### Crystals of four elements: elastic constant C11, elastic constant C12 and Poisson's ratio

For 14 crystals of four elements, elastic constant C11, elastic constant C12 and Poisson's ratio were calculated with PET-OMAD-S+D3(BJ) in UPET and are tabulated below.

```
crystal     structure  C11 (GPa)  C12 (GPa)  Poisson's ratio
YScGa2N4         R-3m      372.1        158            0.331
Sc2GaIn2N5        R3m      360.7        146            0.285
YAl2InN4          R3m      394.6        141            0.234
Y2ScGaN4          R3m      331.1        137            0.296
Y2ScGaN4         R-3m      327.4        136            0.302
GaBiSeO6         P312      282.2        134            0.304
YSc2In2N5         R3m      357.3        113            0.251
Li2BiPO6           R3      256.1        103            0.278
Li2VBiO6           R3      194.1         89            0.266
Zn6TeSe3S2       P3m1      106.7         53            0.318
InAs3Se3S3        R3m      104.5         41            0.278
In4GeBi2Te      I-42m       52.6         36            0.354
Al2Ga5InS8       P3m1      106.4         36            0.264
Al2BSb2As       I-4m2      118.9         33            0.287
```

No clear trend links the Poisson's ratio to the elastic constant C11 for these crystals. Averaged over the 3 crystals that contain aluminium, the Poisson's ratio is 0.262. The remaining crystals average 0.297.